# A look at minimum optical phonon frequency, minimum direct gap, refractive index and static permittivity across crystals that contain potassium

We calculated minimum optical phonon frequency, minimum direct gap, refractive index and static permittivity for 10 crystals that contain potassium with PBEsol, using VASP, and put the results in the table below.

<table>
<tr><th>crystal</th><th>structure</th><th>min. optical phonon at Γ (cm⁻¹)</th><th>minimum direct gap (eV)</th><th>long-wavelength refractive index</th><th>static relative permittivity</th></tr>
<tr><td>K2TaPO6</td><td>Fm-3m</td><td>200.61</td><td>2.837</td><td>2.2</td><td>36.10</td></tr>
<tr><td>KNbO3</td><td>R-3</td><td>114.91</td><td>4.018</td><td>2.0</td><td>11.76</td></tr>
<tr><td>KPH2SO3</td><td>Cm</td><td>82.94</td><td>4.696</td><td>1.7</td><td>6.94</td></tr>
<tr><td>K2SiO3</td><td>Cmc2_1</td><td>72.57</td><td>3.938</td><td>1.6</td><td>6.00</td></tr>
<tr><td>CsKCl2</td><td>R-3m</td><td>68.95</td><td>4.910</td><td>1.6</td><td>5.72</td></tr>
<tr><td>KNaTe</td><td>P4/nmm</td><td>58.97</td><td>1.962</td><td>2.1</td><td>8.86</td></tr>
<tr><td>KBe2BO3F2</td><td>R-3c</td><td>53.19</td><td>6.157</td><td>1.5</td><td>5.74</td></tr>
<tr><td>K2GeSnO4</td><td>C2</td><td>43.49</td><td>2.645</td><td>2.0</td><td>13.66</td></tr>
<tr><td>KBr</td><td>P6_3/mmc</td><td>41.34</td><td>4.197</td><td>1.5</td><td>3.99</td></tr>
<tr><td>KBa2BrO6</td><td>Fm-3m</td><td>-57.39</td><td>1.563</td><td>2.0</td><td>17.08</td></tr>
</table>

Roughly speaking, crystals with a higher refractive index tend to have a higher static permittivity too. KNaTe and K2GeSnO4 don't follow the trend. The refractive index of KNaTe is 2.1, that of K2GeSnO4 2.0, yet KNaTe has the lower static permittivity: 8.86 against 13.66.

Look for minus signs in the phonon column. A negative value here stands for an imaginary frequency, and that tells us the structure is not stable as it is.